**Data brief: energy above the bulk and layer spacing of sheets that contain sulfur**

Below are 17 sheets that contain sulfur with their energy above the bulk and layer spacing. All values were calculated with SevenNet-l3i5+D3(BJ) using SevenNet.

```
crystal          form  energy above the bulk (J/m²)  layer spacing (Å)
In6TeSe4S    2 layers                          0.26              8.569
Ga3In3Se4S2  2 layers                          0.27              8.156
In2SeS       4 layers                          0.27              8.345
GaInS2       2 layers                          0.27              7.911
Ga2SeS       2 layers                          0.31              7.857
SnS2         2 layers                          0.33              5.851
Sn2SeS3      2 layers                          0.33              5.857
Sb4Te4SeS    2 layers                          0.40              9.955
Bi2Sb2Te5S   2 layers                          0.42             10.013
LuNbS6       2 layers                          0.43              8.768
ZrHfSe3S     2 layers                          0.43              6.080
Bi2Te2S      2 layers                          0.44              9.656
HfTiS4       2 layers                          0.48              5.667
MgAlGaS4     2 layers                          0.59             11.879
WSeS         5 layers                          0.61              6.056
LuBiS2O      2 layers                          0.72             13.964
CuH2SO5      2 layers                          0.85              4.982
```

The energy above the bulk does not follow the layer spacing in any clear way here. Of the entries, 3 contain bismuth. Their mean layer spacing is 11.211 Å, compared with 7.567 Å for the others.